Crystals that contain nitrogen: Drude plasma energy and minimum optical phonon frequency

The following table collects calculated values of the Drude plasma energy and minimum optical phonon frequency for 17 crystals that contain nitrogen. Each value was obtained with PBEsol, as implemented in the unnamed plane-wave code.

```
crystal,structure,Drude plasma energy (eV),min. optical phonon at Γ (cm⁻¹)
Nb2MoCN2,P3m1,2.4,175
Ca2N,R-3m,2.7,171
Zr3CN,R3m,3.0,108
TaNbRuN3,Amm2,3.3,-99
Ta2NbCN2,Pm,3.6,132
TiTaCN,P3m1,4.1,207
NbRuN2,P-6m2,4.3,-183
TiWN,Pmn2_1,4.7,135
VMoN2,Pmm2,5.0,236
Hf2TaC2N,P3m1,5.5,94
Al2N,I4_1/amd,5.7,159
YHfN2,R-3m,6.4,142
Ti2NbCN2,I4mm,6.9,187
ZrHf2CN2,Imm2,7.1,136
W2MoN3,P-6m2,7.1,85
HfNb2CN2,P-3m1,7.2,113
TiTaCN,P4/mmm,7.6,217
```

The Drude plasma energy does not follow the minimum optical phonon frequency in any evident way.

Some frequencies in the table carry a negative sign. These entries stand for imaginary modes. Their presence shows that the structure is not stable in this form.